**Crystals that contain tin: band gaps**

The following table gives calculated band gaps for 9 crystals that contain tin. The calculations used G0W0@PBE and were carried out with VASP. Before the present calculations, each structure was relaxed with LDA. Unlike the other columns, the mean atomic mass is obtained from the formula alone.

\begin{tabular}{lrr}
\hline
crystal & band gap (eV) & mean atomic mass (u) \\
\hline
Si3SnO8 (C2) & 6.619 & 28 \\
Sr2TiSnO6 (Fm-3m) & 5.138 & 44 \\
BaSrTiSnO6 (F-43m) & 4.971 & 49 \\
SnO2 (P4\_2/mnm) & 2.731 & 50 \\
BaSrZrSnO6 (F-43m) & 6.210 & 53 \\
SiSn3C4 (P-43m) & 2.225 & 54 \\
Ba2ZrSnO6 (Fm-3m) & 6.097 & 58 \\
SnS2 (I-42d) & 2.655 & 61 \\
SnC (zinc blende) & 1.417 & 65 \\
\hline
\end{tabular}

In general, a larger band gap is accompanied by a lower mean atomic mass, with some exceptions. The tendency does not hold for Ba2ZrSnO6 and SnO2. Although the band gap of Ba2ZrSnO6 is larger (6.097 eV compared with 2.731 eV), its mean atomic mass, 58 u, is higher than that of SnO2, 50 u.

BaSrZrSnO6 and Sr2TiSnO6 also do not follow the tendency. The band gap of BaSrZrSnO6 is 6.210 eV and that of Sr2TiSnO6 is 5.138 eV, so BaSrZrSnO6 has the larger band gap. Its mean atomic mass, however, is 53 u, which is higher than the 44 u of Sr2TiSnO6. Of the crystals listed, Si3SnO8 has the largest band gap (6.619 eV) and SnC the smallest (1.417 eV). Averaged over the 6 crystals that contain oxygen, the band gap is 5.294 eV, while the remaining crystals average 2.099 eV.